Listed here are 14 films with (110) faces with their surface energy and mean nearest-neighbour distance, all calculated at the PET-OMAD-S level using UPET 0.3.1.

| crystal | crystal structure | film | surface energy (J/m²) | mean nearest-neighbour distance (Å) |
|---|---|---|---|---|
| MgO(110) | zinc blende | 9.6 Å | 1.44 | 1.936 |
| Rb2NiF6(110) | Fm-3m | 5.9 Å | 0.17 | 2.020 |
| ZrAlMoN3(110) | I4mm | 8.6 Å | 1.17 | 2.043 |
| Mo6C5(110) | C2/m | 13.2 Å | 2.15 | 2.052 |
| PdPtS2(110) | Pmm2 | 12.1 Å | 0.87 | 2.279 |
| GaP(110) | zinc blende | 13.5 Å | 0.88 | 2.337 |
| YN(110) | rock salt | 5.1 Å | 2.65 | 2.344 |
| AlAs(110) | zinc blende | 18.1 Å | 0.79 | 2.446 |
| AlGaInAs3(110) | C222_1 | 5.5 Å | 0.89 | 2.467 |
| AlRh(110) | CsCl type | 17.0 Å | 1.90 | 2.534 |
| TaAlRu2(110) | P4/mmm | 8.7 Å | 2.58 | 2.588 |
| Ta2NbIr(110) | Heusler | 4.5 Å | 2.35 | 2.614 |
| ScRu(110) | CsCl type | 6.7 Å | 2.07 | 2.695 |
| Pb5Se3S2(110) | C2/m | 12.3 Å | 0.42 | 2.813 |

The values give no clear sign that surface energy and mean nearest-neighbour distance are connected in this set. YN(110) has the highest surface energy in the table (2.65 J/m²), and Rb2NiF6(110) the lowest surface energy (0.17 J/m²).